## Maximum atomic spin moments of crystals of three elements

The table below gives the calculated maximum atomic spin moments of 14 crystals of three elements, obtained with LDA in GPAW. The crystal structures had been relaxed beforehand with PBEsol. Unlike the other columns, the mean atomic mass comes straight from the formula rather than from the calculations.

```
crystal    structure  mean atomic mass (u)  max. spin moment of an atom (μB)
Ta4Co7Ni        C2/m                 99.59                             0.000
Hf2CrN3         C2/c                 75.17                             1.824
Ti3VO8          C222                 26.88                             0.745
Fe2Co3Pt3       Fmmm                109.22                             2.736
MgVO3           Cmcm                 24.65                             0.962
CoNiGe          P3m1                 63.42                             0.000
Fe2PBr          R-3m                 55.64                             0.966
HfVSe4            Pc                 90.89                             1.137
ZnCr2Se4      spinel                 69.32                             2.709
Mg3FeF8         Cmmm                 23.40                             3.528
MgMnTe2         P3m1                 83.61                             4.209
FeNi2Pt         Pmmm                 92.08                             2.685
Co3Sn2S2        R-3m                 68.33                             0.244
FeSbO3           R3c                 45.12                             3.557
```

Although their mean atomic masses are close, at 69.32 u for ZnCr2Se4 and 68.33 u for Co3Sn2S2, the maximum atomic spin moments differ clearly: 2.709 μB against 0.244 μB. In this table there is no clear relation between mean atomic mass and maximum atomic spin moment. Averaged over the 4 crystals that contain cobalt, the maximum atomic spin moment is 0.745 μB. For the others it is 2.232 μB.